**Silicon-doped crystals that contain oxygen, calculated change in volume per atom, distance to the site's neighbours, substitution energy and gap between filled and empty levels**

The table lists the change in volume per atom, distance to the site's neighbours, substitution energy and gap between filled and empty levels of 6 silicon-doped crystals that contain oxygen, as calculated with r2SCAN in VASP 6.6.1.

| crystal | crystal structure | defect | change in volume (%) | mean distance to neighbours (Å) | substitution energy (eV) | gap between filled and empty levels (eV) |
|---|---|---|---|---|---|---|
| HfSnO4 | Cmmm | Si-doped, cell of 24 atoms | −4.8 | 1.8543 | 4.4 | 3.11 |
| ZrHf3O8 | I-42m | Si-doped, cell of 24 atoms | −1.2 | 1.6773 | 3.2 | 4.51 |
| GaInCu2O4 | P-3m1 | Si-doped, cell of 32 atoms | −0.4 | 1.8626 | 0.3 | 0.00 |
| AlGaCu2O4 | P-3m1 | Si-doped, cell of 32 atoms | −0.9 | 1.8170 | 0.0 | 0.00 |
| GaInO3 | R3c | Si-doped, cell of 40 atoms | −0.1 | 1.8389 | −0.5 | 0.00 |
| Li2GeO3 | Cmc2_1 | Si-doped, cell of 36 atoms | −1.3 | 1.6490 | −3.6 | 4.54 |

In general, the gap between filled and empty levels is smaller where the change in volume per atom is larger. This does not hold for every pair. Si-doped ZrHf3O8 has a larger change in volume per atom than Si-doped HfSnO4 (−1.2 % against −4.8 %), but a larger gap between filled and empty levels (4.51 eV against 3.11 eV). The 3 crystals that contain gallium have a mean gap between filled and empty levels of 0.00 eV, the others one of 4.05 eV. In the defect energies, the defects are neutral and the atoms are exchanged with the pure elements.